The table below lists the band gap, mean nearest-neighbour distance and electron affinity I have calculated so far for 8 films that contain lead, using r2SCAN+rVV10 in the unnamed plane-wave code.

```
crystal            crystal structure    film  band gap (eV)  mean nearest-neighbour distance (Å)  electron affinity (eV)
Ti3Pb2O8(110)                   C2/m  16.0 Å           2.29                               1.9570                     3.1
Pb7SeS6(110)                    C2/m   8.3 Å           1.36                               2.7107                     3.5
SnPbSeS(11-20)                   R3m   8.5 Å           1.19                               2.6856                     3.4
PbTe(110)                  rock salt  13.5 Å           1.03                               3.0749                     3.9
PbO2(010)                       Pbcn   5.9 Å           0.77                               2.1014                     6.9
SnPb2Te2Se(10-10)              P-3m1  15.7 Å           0.63                               2.9950                     3.9
PbS(110)                   rock salt  18.8 Å           0.33                               2.8519                     4.0
PbSe(110)                  rock salt  11.0 Å           0.23                               2.9558                     4.3
```

On the whole, a smaller band gap is mostly found in the crystals whose electron affinity is larger. The trend fails for PbO2(010) and PbS(110). PbO2(010) leads in electron affinity, 6.9 eV to 4.0 eV, and yet its band gap of 0.77 eV is larger than the 0.33 eV of PbS(110). The band gap ranges from 0.23 eV for PbSe(110) to 2.29 eV for Ti3Pb2O8(110).